# Results for crystals of four elements: Debye temperature and density of states near the Fermi level

We calculated the Debye temperature and density of states near the Fermi level of 11 crystals of four elements. The calculations used PBEsol and were run in the unnamed code.

| crystal | elastic Debye temperature (K) | DOS within 0.2 eV of the Fermi level (states/eV per atom) |
|---|---|---|
| TiNb2CN2 (Amm2) | 731 | 0.682 |
| Ti3TaSi2Ge2 (Pmmm) | 377 | 0.612 |
| Ti3NbSi2Ge2 (Pmmm) | 378 | 0.612 |
| CuAuPd4Sn2 (Pmmm) | 232 | 0.579 |
| TaNb2CN2 (Amm2) | 664 | 0.439 |
| Al5Co2NiIr2 (P2/m) | 478 | 0.415 |
| HfTiNbN3 (P3m1) | 644 | 0.379 |
| TaNb3CN3 (P3m1) | 373 | 0.349 |
| NbMo3CN3 (P3m1) | 810 | 0.320 |
| Nb2WCN2 (Amm2) | 715 | 0.127 |
| In2BAsP2 (Cm) | 348 | 0.037 |

Here the density of states near the Fermi level and the Debye temperature seem unrelated. Neither tracks the other in a clear way. Of the crystals in the table, 4 contain titanium. They average 0.571 states/eV per atom in density of states near the Fermi level. The remaining crystals average 0.324 states/eV per atom. TiNb2CN2 has the highest density of states near the Fermi level in the table, 0.682 states/eV per atom. In2BAsP2 has the lowest, 0.037 states/eV per atom.